### The lattice parameter c, elastic constant C12 and mean nearest-neighbour distance of crystals of space group P-4m2 that contain palladium compared

Consider the 10 crystals of space group P-4m2 that contain palladium in the table below, whose lattice parameter c, elastic constant C12 and mean nearest-neighbour distance have been obtained from SevenNet-l3i5 calculations run in SevenNet.

| crystal | c (Å) | C12 (GPa) | mean nearest-neighbour distance (Å) |
|---|---|---|---|
| Fe3Pd3Pt2 | 7.89 | 183.4 | 2.674 |
| NiPd2SiGe2 | 8.14 | 173.1 | 2.524 |
| MnCoPd3Pt3 | 7.75 | 164.6 | 2.751 |
| TiFeNi3Pd3 | 7.41 | 152.1 | 2.603 |
| MnCoNi3Pd3 | 7.38 | 146.0 | 2.599 |
| VFeNi3Pd3 | 7.31 | 129.0 | 2.587 |
| MnCoCu3Pd3 | 7.75 | 124.6 | 2.634 |
| Mn2AgPdAs2 | 6.63 | 114.5 | 2.613 |
| FeCoNi3Pd3 | 7.14 | 93.2 | 2.568 |
| Mg3Ni8Pd | 6.80 | 88.5 | 2.512 |

Of all the crystals in the table, Fe3Pd3Pt2 has the highest elastic constant C12, 183.4 GPa, and Mg3Ni8Pd the lowest, 88.5 GPa. There is a general tendency for the elastic constant C12 to be higher in crystals whose lattice parameter c is larger, even if not every pair follows it. A case that runs against it is MnCoCu3Pd3, whose lattice parameter c of 7.75 Å exceeds the 7.38 Å of MnCoNi3Pd3, while its elastic constant C12 of 124.6 GPa is lower than the value for MnCoNi3Pd3, 146.0 GPa.